## Computed density, formation energy, effective electron mass and volume per atom of crystals that contain tin

This table records the calculated density, formation energy, effective electron mass and volume per atom for 9 crystals that contain tin. All calculations were done with PBEsol in VASP 6.6.1.

```
crystal      structure  density (g/cm³)  formation energy (eV/atom)  electron mass (mₑ)  volume per atom (Å³)
RbSnAs          P6_3mc              4.7                     -0.3786                0.15                 32.82
Cd4SnS6             Cc              4.7                     -0.4989                0.16                 24.28
LiLaSn2O6       P4/mmm              6.0                     -2.1708                0.23                 13.17
HfSiSn2O8         Immm              7.1                     -2.3976                0.30                 11.16
SnPb5O8       P4_22_12              8.5                     -1.2687                0.36                 18.00
BaSrTiSnO6        Pmmm              6.2                     -2.7745                0.40                 13.00
Rb2SnBrCl5        I4mm              3.4                     -1.5150                0.44                 29.45
Mg3Hf4SnO12       Im-3              7.7                     -3.0792                1.00                 11.78
TiSiGeSnO8          P1              2.9                     -2.2389                1.00                 18.70
```

- The highest density in the table was found for SnPb5O8 (8.5 g/cm³), the lowest density for TiSiGeSnO8 (2.9 g/cm³).
- Crystals with a higher density mostly had a smaller volume per atom.
- Against this tendency, RbSnAs had a higher density than TiSiGeSnO8 (4.7 g/cm³ against 2.9 g/cm³) but a volume per atom that was larger (32.82 Å³ against 18.70 Å³).
- The mean atomic mass explained the result: 93.03 u for RbSnAs against 32.94 u for TiSiGeSnO8. This difference more than made up for the larger volume per atom of RbSnAs, so RbSnAs was the denser crystal.
- A mean density of 6.4 g/cm³ was found for the 6 crystals that contain oxygen, and one of 4.3 g/cm³ for all others.